## Crystals of three elements: calculated volume per atom, elastic constant C11 and Young's modulus

This table collects our PBEsol results for the volume per atom, elastic constant C11 and Young's modulus of 9 crystals of three elements. We run all calculations in the unnamed code.

| crystal | volume per atom (Å³) | C11 (GPa) | Young's modulus (GPa) |
|---|---|---|---|
| Al2FeRh (Heusler) | 12.325 | 338.8 | 297 |
| Fe4Co3Pd (Im-3m) | 11.666 | 221.7 | 138 |
| HfGeN2 (R3m) | 13.036 | 207.5 | 131 |
| NiMoSi (half-Heusler) | 14.170 | 256.5 | 127 |
| MgZnO2 (P-4m2) | 11.843 | 213.0 | 115 |
| La2Ni2Sn (P4/mbm) | 21.496 | 107.5 | 83 |
| GeSn4Te5 (I4) | 30.160 | 122.6 | 68 |
| ZnSnSe2 (R-3m) | 22.114 | 92.4 | 62 |
| In2TeS2 (I4_1md) | 31.102 | 33.6 | 26 |

Of all entries, In2TeS2 shows the largest volume per atom (31.102 Å³) and Fe4Co3Pd the smallest volume per atom (11.666 Å³). In most cases, a larger volume per atom goes with a lower Young's modulus.

HfGeN2 and MgZnO2 go against this tendency: HfGeN2 has the larger volume per atom (13.036 Å³ against 11.843 Å³), yet its Young's modulus is higher, 131 GPa against 115 GPa. The 3 crystals that contain tin have a mean volume per atom of 24.590 Å³, the others one of 15.690 Å³.